### Point defects in crystals that contain molybdenum: calculated maximum shift of a host atom, gap between filled and empty levels, outward shift of the neighbours and defect formation energy

The table that follows reports the maximum shift of a host atom, gap between filled and empty levels, outward shift of the neighbours and defect formation energy of 10 point defects in crystals that contain molybdenum, each calculated with r2SCAN+D3(BJ) in VASP.

| crystal | crystal structure | defect | max. shift of a host atom (Å) | gap between filled and empty levels (eV) | mean outward shift of neighbours (Å) | defect formation energy (eV) |
|---|---|---|---|---|---|---|
| Mo2TeSeS2 | P3m1 | Mo vacancy (next to 3 S and 3 Se), cell of 23 atoms | 0.125 | 0.000 | 0.00 | 5.949 |
| Mo4Te3SeS4 | Cm | Te-on-Mo antisite (next to 4 S and 2 Te), cell of 24 atoms | 0.386 | 0.060 | 0.20 | 5.173 |
| Mo2Se3S | P3m1 | S vacancy, cell of 23 atoms | 0.052 | 0.089 | -0.02 | 3.652 |
| MoSeS | P-3m1 | Se vacancy, cell of 23 atoms | 0.056 | 0.089 | -0.06 | 2.950 |
| Mo2TeSe3 | P3m1 | Te vacancy, cell of 23 atoms | 0.097 | 0.344 | -0.08 | 2.290 |
| Mo4Se7S | P3m1 | Se vacancy (site 1 of 7), cell of 35 atoms | 0.054 | 0.390 | -0.03 | 3.118 |
| WMoSe3S | P3m1 | Se vacancy (site 2 of 3), cell of 23 atoms | 0.095 | 0.693 | -0.08 | 3.155 |
| W2Mo2Se7S | P3m1 | Se vacancy (site 4 of 7), cell of 35 atoms | 0.096 | 0.743 | -0.09 | 3.189 |
| WMoSe2S2 | Cm | S-on-Se antisite (site 4 of 4), cell of 24 atoms | 0.026 | 0.869 | -0.02 | -0.491 |
| WMoSeS3 | P3m1 | S-on-Se antisite, cell of 24 atoms | 0.021 | 1.008 | -0.02 | -0.528 |

The maximum shift of a host atom ranges from 0.021 Å for the S-on-Se antisite in WMoSeS3 up to 0.386 Å for the Te-on-Mo antisite in Mo4Te3SeS4. Crystals with a larger maximum shift of a host atom tend to have a smaller gap between filled and empty levels.

Compare the Se vacancy in W2Mo2Se7S with the S vacancy in Mo2Se3S. The maximum shift of a host atom is larger for the Se vacancy in W2Mo2Se7S (0.096 Å against 0.052 Å), but the gap between filled and empty levels of the Se vacancy in W2Mo2Se7S is larger (0.743 eV against 0.089 eV). Of the entries, 3 crystals contain tellurium, and their mean maximum shift of a host atom is 0.203 Å, whereas the remaining crystals average 0.057 Å. The defects are neutral, and their energies refer to atoms exchanged with the pure elements.